**Band gaps across crystals of space group I-4**

For 8 crystals of space group I-4, I ran AM05 calculations in ABINIT 10.8.3 and collected the band gaps in the table below. All geometries come from an earlier relaxation with PBE. Unlike the other columns, the mean atomic mass comes from the formula, not from the calculations.

```
crystal  mean atomic mass (u)  band gap (eV)
Si9Pb                    46.0           0.43
Si9Ge                    32.5           0.53
Si9Sn                    37.1           0.55
Si9C                     26.5           0.69
AlAsO4                   27.7           4.30
SiGeO4                   27.5           4.67
AlNO4                    17.5           5.74
AlPO4                    20.3           5.82
```

The band gap ranges from 0.43 eV for Si9Pb up to 5.82 eV for AlPO4. There is a tendency for the band gap to be smaller where the mean atomic mass is higher. Si9Sn has a higher mean atomic mass than Si9Ge (37.1 u vs. 32.5 u), yet the band gap of Si9Sn is larger: 0.55 eV vs. 0.53 eV. Keep in mind that AM05 usually gives band gaps smaller than the measured values.